Below are band gap, electron affinity, surface energy and ionisation energy for 10 films that contain selenium. All numbers come from PBEsol calculations run in GPAW.

```
crystal         crystal structure    film  band gap (eV)  electron affinity (eV)  surface energy (J/m²)  ionisation energy (eV)
Hg2SeS(010)                    Cm   8.5 Å          0.934                     4.6                   0.18                     5.6
GePbSeS(110)               Pmn2_1   7.6 Å          0.625                     3.7                   0.36                     4.3
PbSe(001)               rock salt  15.5 Å          0.541                     3.9                   0.26                     4.4
AlInSe3(11-20)                R3c  10.0 Å          0.849                     4.9                   0.39                     5.8
Na3SbSe4(001)               I-43m  11.1 Å          1.225                     4.5                   0.25                     5.7
CuAgSnSe3(010)                 Cm   4.1 Å          0.597                     4.5                   0.32                     5.1
TaSeN(001)                 P2_1/c   5.6 Å          0.313                     5.3                   1.25                     5.7
ZnCdSe2(11-20)               P3m1   6.2 Å          1.937                     3.9                   0.33                     5.9
Ge2TeSe(11-20)                R3m   4.1 Å          0.515                     4.1                   0.29                     4.6
NaLiY2Se4(010)               C2/m   8.1 Å          1.976                     3.0                   0.76                     5.0
```

Here the surface energy gives no useful hint about the ionisation energy. Between Hg2SeS(010) (0.18 J/m²) and TaSeN(001) (1.25 J/m²) lies the whole spread of surface energy in this table.